## Basal-plane Drude plasma energy, transverse speed of sound and c-axis product of resistivity and mean free path across crystals that contain aluminium

We run PBE calculations in VASP 6.6.1 on 6 crystals that contain aluminium and collect their basal-plane Drude plasma energy, transverse speed of sound and c-axis product of resistivity and mean free path in the table below.

| crystal | structure | basal-plane Drude plasma energy (eV) | transverse speed of sound (km/s) | c-axis product of resistivity and mean free path (×10⁻¹⁶ Ω m²) |
|---|---|---|---|---|
| Al3CoRh2 | P-3m1 | 4.472 | 3.69 | 17.235 |
| AlMoN2 | P3m1 | 3.496 | 3.66 | 9.171 |
| Sc2AlRu3 | P-3m1 | 4.538 | 2.89 | 10.236 |
| Al2NiRh | P4/mmm | 5.232 | 3.35 | 10.131 |
| AlAg | R-3m | 7.543 | 1.79 | 10.843 |
| NbAlCo2 | P4/mmm | 5.152 | 3.46 | 8.598 |

The table shows a clear tendency. Crystals whose basal-plane Drude plasma energy is higher mostly have a transverse speed of sound that is lower. Take Al3CoRh2 and AlMoN2. The basal-plane Drude plasma energy of Al3CoRh2 is higher, 4.472 eV against 3.496 eV, but its transverse speed of sound, 3.69 km/s, is higher than that of AlMoN2, 3.66 km/s. Al3CoRh2 and Sc2AlRu3 have almost the same basal-plane Drude plasma energy, 4.472 eV and 4.538 eV, but their transverse speed of sound differs clearly: 3.69 km/s against 2.89 km/s.